**Computed values for crystals of three elements: longitudinal speed of sound and elastic constant C33**

Below, 13 crystals of three elements are compared by their longitudinal speed of sound and elastic constant C33, each calculated with PET-OMat-S+D3(BJ) as implemented in UPET.

```
crystal,longitudinal speed of sound (km/s),C33 (GPa)
Y2In3N5 (R-3m),6.2,280.34
Cd2TeS (I-42d),3.5,55.42
In2AsP (R3m),4.3,110.02
Zn3CdO4 (P-4m2),5.3,147.13
Al7Sb3As4 (R3m),5.2,125.10
Mg2AsI (R3m),3.3,33.02
Sc4InN5 (I4/m),8.6,372.93
Al2AsP (R3m),6.7,155.58
Cd4TeS3 (P-4m2),3.7,62.44
Ga5Sb4As (I-4),4.1,81.44
AlBN2 (P3m1),11.5,639.87
GaAlAs2 (R3m),5.2,139.12
Ga5CuS8 (P-42m),4.9,74.01
```

Broadly, crystals with a higher elastic constant C33 also tend to have a higher longitudinal speed of sound. Not every crystal follows this pattern. Compare Y2In3N5 and Al2AsP, whose elastic constant C33 values are 280.34 GPa and 155.58 GPa, respectively. Although the elastic constant C33 of Y2In3N5 is higher, its longitudinal speed of sound (6.2 km/s) is lower than that of Al2AsP (6.7 km/s). The 3 crystals that contain nitrogen have a mean longitudinal speed of sound of 8.8 km/s, compared with 4.6 km/s for the rest.